The 13 crystals of four elements in this table are compared by elastic constant C12, elastic constant C13 and maximum zone-centre phonon frequency without LO shift. The calculations used SevenNet-0 and were run in SevenNet 0.13.0. The mean atomic mass is not a calculated result. It follows directly from the chemical formula. A calculated result does not establish that a crystal can be made, and some of the crystals considered here exist only on paper.

```
crystal     structure  mean atomic mass (u)  C12 (GPa)  C13 (GPa)  max. phonon at Γ, no LO shift (cm⁻¹)
Nb4BCO2         P-3m1                 53.31      239.1        227                                 642.5
Fe2Co2NiPt       P4mm                 80.55      173.9        168                                 278.3
HfTi2N2O         I4mm                 53.04      323.5        152                                 571.8
MoSnPbO6         P312                 57.54       94.9         51                                 694.6
ZrTiCrN3         I4mm                 38.85      288.4        187                                 547.3
Al3NiPtRh        P3m1                 72.94      146.1        133                                 265.9
Zr2HfSiO8         I-4                 43.08      301.5        123                                 791.6
CoPdRu2Si2      P-6m2                 70.61      270.3        190                                 329.0
TiV2CN2         P-6m2                 31.63      253.6        118                                 594.5
KAuSeO6          P312                 45.67       89.9         20                                 628.9
Li2Fe2AsP        P4mm                 38.58       24.2         43                                 325.1
Ce2YScO6         P3m1                 51.01      148.3         78                                 444.8
La2LuYO6         P3m1                 63.77      143.4         78                                 552.3
```

The elastic constant C13 is highest for Nb4BCO2 (227 GPa) and lowest for KAuSeO6 (20 GPa). Crystals with a higher elastic constant C13 tend to have a higher elastic constant C12. Compare Nb4BCO2 (elastic constant C13 227 GPa, elastic constant C12 239.1 GPa) with HfTi2N2O (elastic constant C13 152 GPa, elastic constant C12 323.5 GPa). The elastic constant C13 is higher for Nb4BCO2, but the elastic constant C12 is lower, contrary to the tendency.